For 16 crystals of three elements, minimum direct gaps were calculated with revPBE using GPAW 26.7.0 and are tabulated below. The structures used here were relaxed with PBE in advance. Unlike the other columns, the mean atomic mass is taken from the formula.

```
crystal,mean atomic mass (u),minimum direct gap (eV)
ZrSi2O6 (C2),27,5.5
LiZnF3 (Cmcm),26,4.6
CaWO4 (I4_1/a),48,4.0
ZnSiO3 (Ibam),28,3.7
Si2SnO6 (C2),30,3.6
ZnSiO3 (R32),28,3.5
SnSiO4 (C2),35,3.0
LaBiS3 (P3m1),89,1.7
K2SnBr6 (P4/mnc),75,1.6
AlCuTe2 (I-42d),86,1.0
W2MoO9 (Cmmm),51,1.0
K2SnI6 (P4/mnc),106,0.7
GaIn2P3 (P3m1),65,0.5
Si14GeSn (P-42m),37,0.4
Mn2BiCl (P-6m2),89,0.3
Cd2SnO4 (spinel),58,0.2
```

Of all entries, ZrSi2O6 has the largest minimum direct gap and Cd2SnO4 the smallest minimum direct gap, at 5.5 eV and 0.2 eV. A higher mean atomic mass tends to go with a smaller minimum direct gap, with some exceptions. The trend does not hold for LaBiS3 and Si14GeSn. LaBiS3 has the higher mean atomic mass, 89 u against 37 u, but its minimum direct gap is larger, 1.7 eV against 0.4 eV.